# Calculated volume per atom and lattice parameter c across crystals of space group P2/m that contain bromine

This table gathers 7 crystals of space group P2/m that contain bromine and gives the volume per atom and lattice parameter c of each, as rev-vdW-DF2 predicts them in VASP.

```
crystal  volume per atom (Å³)  c (Å)
SnPbBr4                  34.6  7.564
MgZnBr4                  26.0  6.582
MnZnBr4                  25.8  6.594
CdPbBr4                  32.1  7.408
CaZnBr4                  28.7  6.950
ZnCdBr4                  27.3  6.772
CoNiBr4                  23.2  6.374
```

The volume per atom ranges from 23.2 Å³ for CoNiBr4 up to 34.6 Å³ for SnPbBr4. Crystals with a larger lattice parameter c mostly have a larger volume per atom as well. Compare MnZnBr4 with MgZnBr4. The lattice parameter c is larger for MnZnBr4, 6.594 Å against 6.582 Å, and still the volume per atom of MnZnBr4 is smaller: 25.8 Å³ against 26.0 Å³.